For 17 crystals of four elements, the table gives the volumes per atom as calculated in UPET 0.3.1 at the PET-MAD-S 1.6 level. Unlike the other columns, the mean atomic mass is fixed by the formula alone.

| crystal | mean atomic mass (u) | volume per atom (Å³) |
|---|---|---|
| ScInGeSe4 (I-4m2) | 78 | 24.212 |
| Ti2Ta2NbC5 (R3m) | 61 | 10.787 |
| AlRuWC (P-6m2) | 81 | 12.205 |
| AlGa4SbAs4 (Imm2) | 73 | 23.988 |
| RbLiTa2O6 (Amm2) | 55 | 12.772 |
| Zn3Sn2PbAs6 (P-4m2) | 91 | 25.764 |
| ZnIn4CdSe8 (C2) | 91 | 28.364 |
| TiTa2Si4Ge2 (C222) | 74 | 14.688 |
| Sc2AlGaN4 (Cm) | 30 | 10.137 |
| Ta2SnPbS4 (P-6m2) | 102 | 21.585 |
| ZrHf2SnSe8 (P1) | 100 | 23.403 |
| K2NaAlF6 (Fm-3m) | 24 | 13.192 |
| CsPbI2Br (P4/mmm) | 135 | 47.834 |
| Ta3Nb2Si2C3 (Imm2) | 82 | 13.330 |
| Al4Ga2AsP5 (Cm) | 40 | 20.821 |
| CsRbPtI6 (F-43m) | 131 | 41.420 |
| ScAlSb2O6 (R3m) | 41 | 12.960 |

CsPbI2Br has the largest volume per atom in the table, 47.834 Å³, and Sc2AlGaN4 has the smallest volume per atom, 10.137 Å³. There is a tendency for the volume per atom to be larger when the mean atomic mass is higher. AlRuWC and Al4Ga2AsP5 run counter to this tendency. The mean atomic mass of AlRuWC (81 u) exceeds that of Al4Ga2AsP5 (40 u), whereas the volume per atom of AlRuWC (12.205 Å³) is smaller than that of Al4Ga2AsP5 (20.821 Å³). For the 3 entries that contain lead, the mean volume per atom comes to 31.728 Å³. The other entries average 18.734 Å³.